Calculated values of the lattice parameter a and formation energy for 8 crystals of space group P-4m2 that contain molybdenum are summarized below. The calculations used PBE as implemented in Quantum ESPRESSO.

| crystal | a (Å) | formation energy (eV/atom) |
|---|---|---|
| MoSiC2 | 3.14 | 0.39 |
| NiPd2MoGe2 | 3.65 | -0.15 |
| VCo2MoSi2 | 3.88 | -0.37 |
| Ga2Fe3Mo3C2 | 4.00 | 0.03 |
| Nb2Co8CuMo | 4.71 | -0.02 |
| TiNb2Co8Mo | 4.73 | -0.12 |
| TaNb2Co8Mo | 4.74 | -0.10 |
| PtIrMo6 | 4.99 | -0.11 |

Among these crystals, PtIrMo6 has the largest lattice parameter a, 4.99 Å, and MoSiC2 the smallest, 3.14 Å. The data give no clear sign that the lattice parameter a depends on the formation energy. The 3 crystals that contain niobium have a mean lattice parameter a of 4.73 Å, the others one of 3.93 Å.